**Computed densities of states near the Fermi level of selected crystals that contain selenium**

Below are the densities of states near the Fermi level of 15 crystals that contain selenium. They were calculated, not measured. The method was PBE+rVV10L, and the program was VASP 6.6.1. Structures were not relaxed in this step. They had been relaxed beforehand with PBE+D3(BJ). The mean atomic mass depends only on the formula. It is not an output of the calculations.

| crystal | mean atomic mass (u) | DOS within 0.2 eV of the Fermi level (states/eV per atom) |
|---|---|---|
| VPt2Se6 (C2/m) | 101.7 | 0.461 |
| TiSnSe2S2 (C2/m) | 64.8 | 0.287 |
| Nb2Se3S (P3m1) | 75.8 | 0.913 |
| HfTaSe2S2 (P3m1) | 96.9 | 0.378 |
| TiWSnSe6 (Cm) | 91.6 | 0.419 |
| TiSe2 (CdI2 type) | 68.6 | 0.315 |
| Hf2TaSe3S3 (P3m1) | 96.8 | 0.293 |
| YMoSe3 (P3m1) | 84.4 | 0.482 |
| In3SbTe3Se3 (Pm) | 108.6 | 0.184 |
| TiSnSe2S2 (Pm) | 64.8 | 0.264 |
| NbSeS (Pm) | 68.0 | 0.787 |
| HgSiSeC (R3m) | 79.9 | 0.350 |
| ReWSe4 (Cm) | 114.3 | 0.383 |
| Re2Se3S (P3m1) | 106.9 | 0.717 |
| NbWSe2S2 (Cm) | 83.1 | 0.495 |

No crystal in the table exceeds the density of states near the Fermi level of Nb2Se3S, which is 0.913 states/eV per atom. None falls below that of In3SbTe3Se3, which is 0.184 states/eV per atom. The density of states near the Fermi level and the mean atomic mass show no clear relation in this table. The mean density of states near the Fermi level is 0.732 states/eV per atom for the 3 crystals that contain niobium. For the rest it is 0.378 states/eV per atom.